Defect formation energy and outward shift of the neighbours computed for point defects in crystals that contain carbon

The table below lists the defect formation energy and outward shift of the neighbours of 9 point defects in crystals that contain carbon, all calculated with PBE in VASP.

| crystal | crystal structure | defect | defect formation energy (eV) | mean outward shift of neighbours (Å) |
|---|---|---|---|---|
| NbC | rock salt | C vacancy, cell of 31 atoms | -1.054 | 0.12 |
| Si3C | P3m1 | Si-on-C antisite (site 1 of 3), cell of 36 atoms | -0.788 | 0.30 |
| Na5C3N6 | Im-3m | N-on-C antisite, cell of 28 atoms | -0.249 | -0.05 |
| Si5GeC2 | Pmm2 | C vacancy (site 2 of 2), cell of 31 atoms | 1.544 | -0.13 |
| HfNbCN | P3m1 | C vacancy, cell of 35 atoms | 1.706 | 0.05 |
| Hf4TiCN4 | R3m | Hf vacancy (site 4 of 4), cell of 29 atoms | 2.029 | 0.07 |
| Ti4Al2CN | P-3m1 | Al vacancy, cell of 31 atoms | 3.011 | 0.00 |
| Hf4C3N | Pm-3m | N vacancy, cell of 31 atoms | 3.779 | 0.08 |
| Sc2CO | P-6m2 | Sc vacancy (next to 2 C and 3 O), cell of 31 atoms | 5.164 | 0.22 |

Across this set, knowing the outward shift of the neighbours of a crystal says little about its defect formation energy. The defects here carry no charge, and their energies assume exchange of atoms with the pure elements.